**Point defects in crystals that contain gallium: calculated gap between filled and empty levels, change in volume per atom and distance to the site's neighbours**

Here we gather the calculated gap between filled and empty levels, change in volume per atom and distance to the site's neighbours of 11 point defects in crystals that contain gallium. Every value was obtained with HSE06 using the unnamed plane-wave code.

| crystal | crystal structure | defect | gap between filled and empty levels (eV) | change in volume (%) | mean distance to neighbours (Å) |
|---|---|---|---|---|---|
| Ga4SnSb2Te | I-42m | Cl-doped, cell of 32 atoms | 0.000 | 0.62 | 2.820 |
| Ga4CdSb4Se | R3m | Te-doped, cell of 30 atoms | 0.000 | 1.60 | 2.767 |
| GaHgSbTe | R3m | 12.5% Se | 0.223 | -0.75 | 2.680 |
| Ga2Te5 | I4/m | 25% Zn | 0.000 | -4.00 | 2.675 |
| GaCdSbSe | R3m | 25% Ag | 0.000 | -1.26 | 2.663 |
| GaP | zinc blende | 6.25% Se | 0.639 | 1.65 | 2.595 |
| GaAgO2 | R-3m | 14.3% Hg | 0.000 | 1.43 | 2.225 |
| YGaO3 | P6_3cm | S-doped, cell of 30 atoms | 4.014 | 4.56 | 2.197 |
| GaCuSe2 | I-42d | C-doped, cell of 40 atoms | 0.324 | -3.06 | 1.963 |
| GaInO3 | P6_3/mmc | 7.14% Al | 3.350 | -0.42 | 1.874 |
| GaCuO2 | Pna2_1 | Al-doped, cell of 32 atoms | 1.221 | -0.87 | 1.769 |

Among the crystals in the table, 4 contain oxygen. Their mean gap between filled and empty levels is 2.146 eV, whereas the mean for the others is 0.169 eV. The table suggests that the distance to the site's neighbours runs against the gap between filled and empty levels, so that a larger gap between filled and empty levels generally goes along with a smaller distance to the site's neighbours. Compare GaHgSbTe with 12.5% Se with GaAgO2 with 14.3% Hg: GaHgSbTe with 12.5% Se has the larger gap between filled and empty levels, 0.223 eV against 0.000 eV, while its distance to the site's neighbours of 2.680 Å is larger than the 2.225 Å of GaAgO2 with 14.3% Hg.